**Calculated minimum direct gap, effective hole mass and volume per atom of crystals of space group I-4**

For 10 crystals of space group I-4, minimum direct gap, effective hole mass and volume per atom were calculated with GPAW at the PBEsol level, and the results are collected below. As for the mean atomic mass, it is given by the formula rather than computed.

```
crystal,minimum direct gap (eV),mean atomic mass (u),hole mass (mₑ),volume per atom (Å³)
AlInCdTe4,1.200,109.2,0.225,32.65
ZrSi4C5,1.932,26.4,1.294,11.38
MgAg2GeS4,1.092,55.1,0.546,21.82
Si9C,1.000,26.5,0.348,17.63
ZrHf2TiS8,0.637,62.7,0.479,19.69
ZnCu2GeS4,0.596,49.2,0.327,18.31
ZnAg2SnS4,0.370,66.0,0.189,22.28
Ag2GePbSe4,0.961,101.4,0.573,27.91
GaCuI4,1.649,106.8,0.757,35.78
AlCuSn2P4,0.648,56.5,0.149,21.84
```

The largest volume per atom in the table belongs to GaCuI4, at 35.78 Å³, and the smallest to ZrSi4C5, at 11.38 Å³. With some exceptions, the crystals whose mean atomic mass is higher also show a larger volume per atom. The trend does not hold for AlInCdTe4 and GaCuI4. Although AlInCdTe4 has the higher mean atomic mass (109.2 u against 106.8 u), its volume per atom is smaller: 32.65 Å³ against 35.78 Å³.